We used VASP with PBEsol to calculate the transverse speed of sound and volume per atom of 12 crystals of space group R-3. The table shows the values.

| crystal | transverse speed of sound (km/s) | volume per atom (Å³) |
|---|---|---|
| PdPt2Te6 | 1.9 | 24.147 |
| KSbO3 | 2.8 | 15.471 |
| NaSbO3 | 2.8 | 13.164 |
| SrCaC2O6 | 2.9 | 13.174 |
| NaNbO3 | 3.1 | 12.800 |
| GaInO3 | 3.3 | 11.195 |
| Mg6WSeO12 | 4.0 | 10.538 |
| Mg6TeSeO12 | 4.2 | 10.718 |
| Mg6TeSO12 | 4.3 | 10.360 |
| LiAlC2O6 | 4.3 | 8.687 |
| Li2MoGeO6 | 4.7 | 9.495 |
| MgSiO3 | 5.8 | 8.835 |

The volume per atom ranges from 8.687 Å³ for LiAlC2O6 to 24.147 Å³ for PdPt2Te6. The volume per atom tends to be smaller in crystals whose transverse speed of sound is higher. An exception is Li2MoGeO6. Its transverse speed of sound is higher than that of LiAlC2O6 (4.7 km/s against 4.3 km/s), but its volume per atom is larger: 9.495 Å³ against 8.687 Å³.